For 14 crystals that contain indium, the shear modulus, elastic constant C44 and Poisson's ratio below were calculated with PET-OMat-S using UPET.

| crystal | structure | shear modulus (GPa) | C44 (GPa) | Poisson's ratio |
|---|---|---|---|---|
| InAu2SnSb | P3m1 | 3.61 | 7.44 | 0.47 |
| In2CdSe4 | spinel | 14.24 | 22.13 | 0.37 |
| MgInAg2 | Heusler | 15.74 | 41.28 | 0.39 |
| InB6Sb7 | R3m | 18.35 | 1.27 | 0.37 |
| In2Pt | antifluorite | 22.58 | 24.83 | 0.38 |
| Li4InH4 | I4/m | 23.72 | 36.87 | 0.23 |
| ScInAg2 | Heusler | 25.86 | 54.86 | 0.36 |
| InNiAgPd | P3m1 | 25.99 | 43.23 | 0.38 |
| In3NiCu | P3m1 | 31.61 | 34.27 | 0.32 |
| ScInCu2 | Heusler | 46.19 | 71.27 | 0.29 |
| TaInCoRu | P4mm | 69.87 | 76.30 | 0.32 |
| Al4GaIn7N12 | P3m1 | 70.18 | 59.17 | 0.29 |
| InN | rock salt | 90.39 | 116.87 | 0.25 |
| Hf3InN4 | Pm-3m | 115.45 | 92.56 | 0.28 |

The Poisson's ratio mostly falls as the shear modulus rises, being lower in crystals whose shear modulus is higher. The tendency fails for TaInCoRu compared with Li4InH4: shear modulus 69.87 GPa against 23.72 GPa, yet Poisson's ratio 0.32 against 0.23, so its Poisson's ratio is higher despite its higher shear modulus.